**Grüneisen parameter, heat capacity at 300 K and density of crystals of two elements**

This file covers 12 crystals of two elements. Their Grüneisen parameter, heat capacity at 300 K and density are results of calculations with PBEsol in VASP, not measured values.

| crystal | structure | Grüneisen parameter at 300 K | isobaric heat capacity at 300 K (J/(K·mol of atoms)) | density (g/cm³) |
|---|---|---|---|---|
| NbH2 | fluorite | 1.198 | 9.6 | 6.852 |
| Ge3C | P-4m2 | 0.846 | 21.2 | 5.672 |
| TaAl3 | P4/mmm | 1.754 | 23.5 | 6.617 |
| NbMo2 | I4/mmm | 1.525 | 23.6 | 9.856 |
| MgPd | CsCl type | 1.892 | 24.0 | 6.976 |
| NiMo3 | Cu3Au type | 2.086 | 24.3 | 10.237 |
| AlPt3 | I4/mcm | 2.425 | 24.4 | 17.473 |
| VPd | P4/mmm | 2.143 | 24.4 | 9.597 |
| CdCl2 | Pnnm | 1.299 | 24.4 | 4.169 |
| CaGe | Cmcm | 1.394 | 24.5 | 3.894 |
| YIr | CsCl type | 1.697 | 24.6 | 12.050 |
| Zr3Ti | Cu3Au type | 1.137 | 25.5 | 6.396 |

In general, a higher density is accompanied by a larger Grüneisen parameter, with some exceptions. YIr and VPd run against the tendency: with a density of 12.050 g/cm³ against 9.597 g/cm³, YIr has the higher density, whereas its Grüneisen parameter, 1.697 against 2.143, is smaller. NbH2 and MgPd have nearly the same density (6.852 g/cm³ and 6.976 g/cm³) but clearly different values of the Grüneisen parameter (1.198 and 1.892).